# Results for crystals that contain barium: bulk modulus, transverse speed of sound and volume per atom

This table holds bulk modulus, transverse speed of sound and volume per atom of 15 crystals that contain barium, each computed with PBEsol using the unnamed code.

| crystal | bulk modulus (GPa) | transverse speed of sound (km/s) | volume per atom (Å³) |
|---|---|---|---|
| Ba2TaGaO6 (Fm-3m) | 169.3 | 3.4 | 12.94 |
| BaCaO4 (P2_1/c) | 81.6 | 2.8 | 14.76 |
| Ba2GaOsO6 (Fm-3m) | 170.2 | 3.2 | 12.61 |
| Ba2FePbO6 (Fm-3m) | 135.2 | 3.1 | 13.69 |
| BaSr5O6 (P-62m) | 86.4 | 2.8 | 17.08 |
| BaCaTi2O6 (Fm-3m) | 185.0 | 4.7 | 11.96 |
| BaHf2PbO6 (P4/mmm) | 172.7 | 3.2 | 14.17 |
| Ba2AlOsO6 (Fm-3m) | 173.3 | 3.5 | 12.17 |
| BaAgBi (P6_3/mmc) | 39.6 | 1.8 | 31.97 |
| Ba2InOsO6 (Fm-3m) | 158.9 | 3.2 | 13.76 |
| BaLiAgGeSe4 (I-4) | 39.1 | 1.8 | 25.33 |
| Ba3Sr (Fm-3m) | 10.0 | 1.3 | 56.41 |
| Ba2SrCaCu4Bi4 (C2/m) | 45.9 | 2.0 | 27.34 |
| BaHfZn2 (P4/mmm) | 57.2 | 1.9 | 22.60 |
| BaSrRh4Ge4 (C2/m) | 83.5 | 2.6 | 19.39 |

The transverse speed of sound and the bulk modulus tend to rise together, with some exceptions. Ba2TaGaO6 and BaHf2PbO6 run against this: Ba2TaGaO6 has the higher transverse speed of sound (3.4 km/s against 3.2 km/s), yet its bulk modulus is lower, 169.3 GPa against 172.7 GPa. BaCaTi2O6 has the highest transverse speed of sound (4.7 km/s), Ba3Sr the lowest (1.3 km/s).